**Results for films with (110) faces: minimum direct gap, mean nearest-neighbour distance and ionisation energy**

For 6 films with (110) faces we compute the minimum direct gap, mean nearest-neighbour distance and ionisation energy with r2SCAN in the unnamed code. The table gives the values.

| crystal | crystal structure | film | minimum direct gap (eV) | mean nearest-neighbour distance (Å) | ionisation energy (eV) |
|---|---|---|---|---|---|
| CdSe(110) | – | 8 Å, Se at the surface | 0.4 | 2.668 | 5.20 |
| InP(110) | zinc blende | 4.2 Å | 2.2 | 2.486 | 5.61 |
| Ga2GeTe(110) | I-42d | 4.2 Å | 1.5 | 2.481 | 5.25 |
| LaTaO4(110) | Cmc2_1 | 11.4 Å | 4.5 | 1.986 | 5.92 |
| AlN(110) | zinc blende | 18.6 Å | 3.5 | 1.866 | 5.82 |
| SrGeF6(110) | Fm-3m | 5.9 Å | 6.4 | 1.860 | 8.89 |

- In most cases a larger mean nearest-neighbour distance comes with a lower ionisation energy.
- InP(110) departs from this tendency. Its mean nearest-neighbour distance is larger than that of Ga2GeTe(110) (2.486 Å against 2.481 Å), but its ionisation energy is higher (5.61 eV against 5.25 eV).
- CdSe(110) has the largest mean nearest-neighbour distance in the table (2.668 Å), and SrGeF6(110) has the smallest mean nearest-neighbour distance (1.860 Å).
- The mean nearest-neighbour distance barely separates AlN(110) (1.866 Å) from SrGeF6(110) (1.860 Å), while the ionisation energy does: 5.82 eV against 8.89 eV.